**Results for crystals of four elements: minimum optical phonon frequency, formation energy and estimated Vickers hardness**

The table lists the minimum optical phonon frequency, formation energy and estimated Vickers hardness of 8 crystals of four elements, calculated with PET-OMAD-S in UPET.

| crystal | structure | min. optical phonon at Γ (cm⁻¹) | formation energy (eV/atom) | estimated Vickers hardness (GPa) |
|---|---|---|---|---|
| Al3SbAsP | Imm2 | 70.1 | −0.3347 | 4.95 |
| Al2GaSb2As | I-4m2 | 56.4 | −0.2003 | 4.50 |
| AlIn3As3P | Pm | 47.9 | −0.2574 | 4.25 |
| In4SbAs2P | P-42m | 47.0 | −0.1452 | 3.67 |
| GaIn2Sb2As | Imm2 | 37.1 | −0.1117 | 3.23 |
| Si5Ge4Sn3C4 | P3m1 | 34.2 | 0.4578 | 7.12 |
| Al3Ga3Sb5P | P3m1 | 29.4 | −0.1318 | 4.11 |
| Ga2In4As3N3 | P3m1 | 23.5 | 0.0316 | 3.77 |

At the two ends of the formation energy range are Si5Ge4Sn3C4, with 0.4578 eV/atom, and Al3SbAsP, with −0.3347 eV/atom. The minimum optical phonon frequency mostly runs against the formation energy. A crystal whose formation energy is higher usually has a lower minimum optical phonon frequency. An exception appears with Al2GaSb2As, whose formation energy of −0.2003 eV/atom exceeds that of AlIn3As3P (−0.2574 eV/atom). Its minimum optical phonon frequency, 56.4 cm⁻¹, is nevertheless higher than that of AlIn3As3P, 47.9 cm⁻¹. Averaged over the 4 crystals that contain aluminium, the formation energy is −0.2311 eV/atom. For the rest it is 0.0581 eV/atom.